**Calculated mean nearest-neighbour distance, extinction coefficient at 589 nm and reflectance at 589 nm of crystals of two elements**

The following values of mean nearest-neighbour distance, extinction coefficient at 589 nm and reflectance at 589 nm were calculated for 6 crystals of two elements with rev-vdW-DF2, using VASP.

\begin{tabular}{lrrr}
\hline
crystal & mean nearest-neighbour distance (Å) & extinction coefficient at 589 nm & reflectance at 589 nm (\%) \\
\hline
Se2C (Cmce) & 1.7115 & 0.2 & 34.8 \\
ZrS2 (P6\_3/mmc) & 2.5857 & 1.0 & 24.5 \\
GeH4 (C2/c) & 1.3082 & 0.1 & 16.4 \\
GeH4 (Pmma) & 1.0782 & 0.7 & 10.3 \\
GeH4 (P2\_12\_12\_1) & 1.5351 & 0.0 & 7.0 \\
CO2 (Cmce) & 1.1744 & 0.0 & 5.1 \\
\hline
\end{tabular}

At 2.5857 Å, the mean nearest-neighbour distance of ZrS2 is the largest in the set. That of GeH4 (Pmma), 1.0782 Å, is the smallest. The reflectance at 589 nm and the mean nearest-neighbour distance generally rise together across the table. The tendency does not hold for Se2C and ZrS2. Although Se2C has the higher reflectance at 589 nm, 34.8 % compared with 24.5 %, its mean nearest-neighbour distance of 1.7115 Å is smaller than the 2.5857 Å of ZrS2.